Overview of films with (11-20) faces with calculated density of states near the Fermi level, work function and surface energy

The table lists the density of states near the Fermi level, work function and surface energy of 14 films with (11-20) faces, calculated with PBEsol in VASP.

```
crystal         crystal structure    film  DOS within 0.2 eV of the Fermi level (states/eV per atom)  work function (eV)  surface energy (J/m²)
LiNiSeS(11-20)               P3m1   3.5 Å                                                        0.6                 5.4                  0.461
PdS(11-20)              NiAs type   5.4 Å                                                        0.6                 5.2                  0.610
Al6Ni(11-20)                 R-3m   5.6 Å                                                        0.4                 4.2                  1.262
CoNiO2(11-20)                R-3m   7.0 Å                                                        0.8                 4.6                  1.475
WN(11-20)                 WC type  14.2 Å                                                        0.5                 4.5                  2.068
Ni2Pd(11-20)            CdI2 type   5.2 Å                                                        1.9                 4.7                  2.194
NbMoB4(11-20)              P6/mmm   4.6 Å                                                        0.2                 5.1                  2.722
WMo3N4(11-20)               P-6m2   4.3 Å                                                        0.5                 4.2                  2.741
ZrTiN2(11-20)               P-6m2   7.6 Å                                                        0.6                 3.6                  2.794
HfTiN2(11-20)               P-6m2   7.6 Å                                                        0.6                 3.9                  2.950
Hf2HC(11-20)                 R-3m   6.5 Å                                                        0.7                 3.5                  2.977
V2AlC(11-20)             P6_3/mmc   4.3 Å                                                        0.5                 4.2                  2.997
HfWC(11-20)                  P3m1   6.2 Å                                                        0.6                 3.5                  3.281
Ti2CN(11-20)                 R-3m   4.5 Å                                                        0.4                 3.9                  3.622
```

The 3 crystals that contain hafnium have a mean work function of 3.6 eV, the others a mean of 4.5 eV. In general, the work function falls as the surface energy rises, although not in every case. Counter to this tendency, the work function of NbMoB4(11-20) (5.1 eV) is larger than that of Al6Ni(11-20) (4.2 eV), even though the surface energy of NbMoB4(11-20) is higher (2.722 J/m² vs 1.262 J/m²). The comparison of V2AlC(11-20) with ZrTiN2(11-20) gives another counterexample. Although V2AlC(11-20) has the higher surface energy of the two (2.997 J/m² against 2.794 J/m²), its work function is larger than that of ZrTiN2(11-20), at 4.2 eV against 3.6 eV.